Sheets that contain platinum: mean nearest-neighbour distance and band gap

Calculations with rev-vdW-DF2 in VASP 6.6.1 were performed for 15 sheets that contain platinum, and the resulting mean nearest-neighbour distance and band gap are collected in the table below.

| crystal | form | mean nearest-neighbour distance (Å) | band gap (eV) |
|---|---|---|---|
| PtTe | 2 layers | 2.6205 | 0.000 |
| TiPtTe2Se2 | single layer | 2.5773 | 0.000 |
| ZrPtTe2S2 | single layer | 2.5483 | 0.000 |
| PtTeSe | 2 layers | 2.6116 | 0.000 |
| HfPtTe2S2 | single layer | 2.5393 | 0.000 |
| Pt3Te3Se2S | single layer | 2.5960 | 0.000 |
| PtSeS | 5 layers | 2.4594 | 0.000 |
| PtMoSnSe6 | single layer | 2.5251 | 0.407 |
| NiPtO4 | single layer | 1.9225 | 0.552 |
| PtSn2Se5S | single layer | 2.5782 | 0.922 |
| PdPt3S8 | single layer | 2.3940 | 1.241 |
| PtSe2 | single layer | 2.5234 | 1.276 |
| Pt2SnS6 | single layer | 2.4154 | 1.433 |
| Pt2SnSe4S2 | single layer | 2.4783 | 1.646 |
| PtAsF | single layer | 2.3538 | 1.895 |

Crystals with a larger mean nearest-neighbour distance mostly have a smaller band gap. An exception is found in PtSn2Se5S and PtSeS: PtSn2Se5S has the larger mean nearest-neighbour distance of the two (2.5782 Å against 2.4594 Å), yet its band gap is larger than that of PtSeS (0.922 eV against 0.000 eV).

Similarly, the tendency is not reproduced in the comparison of Pt2SnSe4S2 with NiPtO4. Of the two, Pt2SnSe4S2 has the larger mean nearest-neighbour distance (2.4783 Å, compared with 1.9225 Å for NiPtO4), while its band gap (1.646 eV) is larger than that of NiPtO4 (0.552 eV). Of the crystals listed, PtTe has the largest mean nearest-neighbour distance, at 2.6205 Å, and NiPtO4 the smallest, at 1.9225 Å.